Calculated values of volume per atom and density for crystals of two elements

For 7 crystals of two elements I calculated the volume per atom and density with PBEsol, running the calculations in VASP 6.6.1. The results are in the table that follows. Unlike the other columns, the mean atomic mass follows from the formula alone.

| crystal | structure | volume per atom (Å³) | density (g/cm³) | mean atomic mass (u) |
|---|---|---|---|---|
| NiH3 | P6_3/mmc | 6.5 | 3.92 | 15 |
| MgO | WC type | 9.7 | 3.45 | 20 |
| LiCl | R3m | 20.1 | 1.75 | 21 |
| Na3Ga | Fm-3m | 26.6 | 2.16 | 35 |
| KBr | P1 | 35.9 | 2.75 | 60 |
| BiP | zinc blende | 32.9 | 6.06 | 120 |
| CsRe | zinc blende | 30.2 | 8.77 | 160 |

As a tendency, the volume per atom and the mean atomic mass rise together in this table. The tendency does not hold for KBr and CsRe. The volume per atom of KBr is 35.9 Å³ and that of CsRe is 30.2 Å³, but the mean atomic mass of KBr, 60 u, is lower than the 160 u of CsRe. The largest volume per atom in the table belongs to KBr, at 35.9 Å³, and the smallest to NiH3, at 6.5 Å³.